We begin with a table of 7 crystals of space group R3 that contain chlorine, giving the mean nearest-neighbour distance, band gap and lattice parameter c of each as calculated with PBE+D3(BJ) in the program VASP.

| crystal | mean nearest-neighbour distance (Å) | band gap (eV) | c (Å) |
|---|---|---|---|
| HfCdCl6 | 2.483 | 3.7 | 17.6168 |
| Sc2Br3Cl3 | 2.553 | 3.0 | 18.2398 |
| SnPbCl6 | 2.522 | 2.6 | 16.9875 |
| CdGeCl6 | 2.368 | 2.5 | 17.2992 |
| TiPbCl6 | 2.415 | 2.0 | 16.4565 |
| TiNiCl6 | 2.353 | 1.3 | 17.2284 |
| Ni3P3TeCl3 | 2.255 | 0.0 | 20.0868 |

Crystals with a larger mean nearest-neighbour distance tend, on the whole, to have a larger band gap as well. Compare Sc2Br3Cl3 with HfCdCl6. The mean nearest-neighbour distance of Sc2Br3Cl3 is larger (2.553 Å against 2.483 Å), while its band gap is smaller (3.0 eV against 3.7 eV). The largest mean nearest-neighbour distance in the table belongs to Sc2Br3Cl3, at 2.553 Å, and the smallest to Ni3P3TeCl3, at 2.255 Å.